For 11 crystals of space group I-4, the volume per atom and band gap were computed with PBE using VASP, and the results are given in the table.

| crystal | volume per atom (Å³) | band gap (eV) |
|---|---|---|
| ZrHfTiNbO8 | 11.119 | 0.000 |
| Si2GeSnN4 | 12.906 | 0.000 |
| AlIn4As5 | 28.254 | 0.000 |
| Cu2HgSnSe4 | 25.630 | 0.000 |
| ZnCdGe2As4 | 25.010 | 0.000 |
| InTlCu2S4 | 22.449 | 0.000 |
| Au2GePbSe4 | 29.109 | 0.202 |
| AlInAg2Te4 | 33.208 | 0.521 |
| ZnCu2SiSe4 | 21.885 | 0.543 |
| Zn2SiSnN4 | 12.131 | 1.305 |
| Sc2CdO4 | 17.448 | 2.750 |

The largest volume per atom belongs to AlInAg2Te4 (33.208 Å³), the smallest to ZrHfTiNbO8 (11.119 Å³). A trend linking the band gap to the volume per atom cannot be discerned among these values. Separating the 3 crystals that contain indium from the rest gives mean volume per atom values of 27.970 Å³ and 19.405 Å³ respectively.